This table holds the outward shift of the neighbours and defect formation energy for 7 silicon vacancies. None of it is measured: the numbers were computed with PBE, using GPAW.

| crystal | crystal structure | defect | mean outward shift of neighbours (Å) | defect formation energy (eV) |
|---|---|---|---|---|
| SiPbC2 | P-4m2 | Si vacancy, cell of 31 atoms | 0.4 | 7.003 |
| SiC | wurtzite | Si vacancy, cell of 35 atoms | 0.2 | 7.503 |
| ZrHfSi2O8 | I-4m2 | Si vacancy (site 1 of 2), cell of 35 atoms | 0.1 | 14.542 |
| Si3Ge3C2 | P3m1 | Si vacancy (site 1 of 3), cell of 31 atoms | 0.0 | 2.075 |
| W3MoSi7Ge | I4mm | Si vacancy (next to 1 Ge, 4 Si and 5 W), cell of 23 atoms | 0.0 | 2.481 |
| Si11Ge | P3m1 | Si vacancy (site 10 of 11), cell of 35 atoms | -0.1 | 3.465 |
| Si4Ge3C | Pm | Si vacancy (site 1 of 8), cell of 31 atoms | -0.2 | 1.519 |

The outward shift of the neighbours ranges from -0.2 Å for the Si vacancy in Si4Ge3C up to 0.4 Å for the Si vacancy in SiPbC2. The defect formation energy and the outward shift of the neighbours mostly rise together here, with a few crystals out of step.

For the Si vacancy in ZrHfSi2O8 and the Si vacancy in SiPbC2 the rule breaks down. The defect formation energy is 14.542 eV for the Si vacancy in ZrHfSi2O8 and 7.003 eV for the Si vacancy in SiPbC2, while the outward shift of the neighbours is 0.1 Å for the Si vacancy in ZrHfSi2O8 and 0.4 Å for the Si vacancy in SiPbC2, so the outward shift of the neighbours of the Si vacancy in ZrHfSi2O8 is smaller. Averaged over the 4 crystals that contain germanium, the outward shift of the neighbours is -0.1 Å, compared with 0.2 Å for the remaining ones. All defects here are neutral. Their energies refer to atoms exchanged with the pure elements.